Listed below are the minimum direct gaps of 21 crystals that contain phosphorus. The numbers come from calculations with rSCAN as the method and GPAW as the code. Structural relaxation was not part of these runs. It had been done before, with PBEsol. The column of mean atomic mass comes from the formula, not from the calculations.

| crystal | minimum direct gap (eV) | mean atomic mass (u) |
|---|---|---|
| GaInAsP (R3m) | 0.3 | 72.61 |
| In4As3P (P-43m) | 0.3 | 89.38 |
| In2AsP (P-4m2) | 0.5 | 83.88 |
| Ga4Sb2AsP (Pm) | 0.6 | 78.54 |
| GaIn5As3P3 (Cm) | 0.6 | 80.13 |
| AlInSbP (Pmm2) | 0.6 | 73.63 |
| KP2HO6 (R32) | 0.9 | 19.80 |
| In8AsP7 (Cm) | 0.9 | 75.64 |
| Al8AsP7 (Cm) | 0.9 | 31.72 |
| Al4Sb2AsP (Pm) | 1.0 | 57.17 |
| Ga8AsP7 (Cm) | 1.2 | 53.10 |
| GaIn3P4 (P-43m) | 1.3 | 67.26 |
| KSnP (P6_3mc) | 1.4 | 62.93 |
| AlB3AsP3 (P3m1) | 1.4 | 28.41 |
| Li2ZnCdP2 (R3m) | 1.5 | 42.27 |
| AlBPN (P3m1) | 1.7 | 20.69 |
| Al3Ga2InP6 (Cm) | 2.0 | 43.42 |
| GaAlP2 (P3m1) | 2.1 | 39.66 |
| Al4GaP5 (Cm) | 2.4 | 33.25 |
| Al2AsP (R3m) | 2.6 | 39.96 |
| AlP (wurtzite) | 2.9 | 28.98 |

Crystals with a larger minimum direct gap tend to have a lower mean atomic mass. Al3Ga2InP6 and KP2HO6 go against this tendency: Al3Ga2InP6 has the larger minimum direct gap (2.0 eV against 0.9 eV), yet its mean atomic mass is higher, 43.42 u against 19.80 u. A mean minimum direct gap of 1.8 eV is found for the 10 crystals that contain aluminium, compared with 0.9 eV for all others.